The densities of states near the Fermi level of 9 crystals that contain strontium were calculated with vdW-DF-cx, using SIESTA 5.4.2, and are given in the table. Structures were relaxed beforehand with PBE. Mean atomic mass is not a calculated result. It follows from the formula.

```
crystal	DOS within 0.2 eV of the Fermi level (states/eV per atom)	mean atomic mass (u)
SrNbO3 (cubic perovskite)	0.25	46
SrRuO3 (I4/mcm)	0.58	47
SrRuO3 (cubic perovskite)	0.57	47
Sr2RuSnO6 (I4/m)	0.45	49
Sr2HfNbO6 (P4/mmm)	0.24	54
Sr2HfTaO6 (P4/mmm)	0.20	63
SrTiSnPbS6 (F-43m)	0.32	65
SrCo2As2 (I4/mmm)	0.72	71
SrTiSnPbSe6 (F-43m)	0.53	94
```

Density of states near the Fermi level is highest for SrCo2As2 (0.72 states/eV per atom) and lowest for Sr2HfTaO6 (0.20 states/eV per atom). Here mean atomic mass says little about density of states near the Fermi level. Mean density of states near the Fermi level: 0.53 states/eV per atom for the 3 crystals that contain ruthenium, 0.38 states/eV per atom for the others.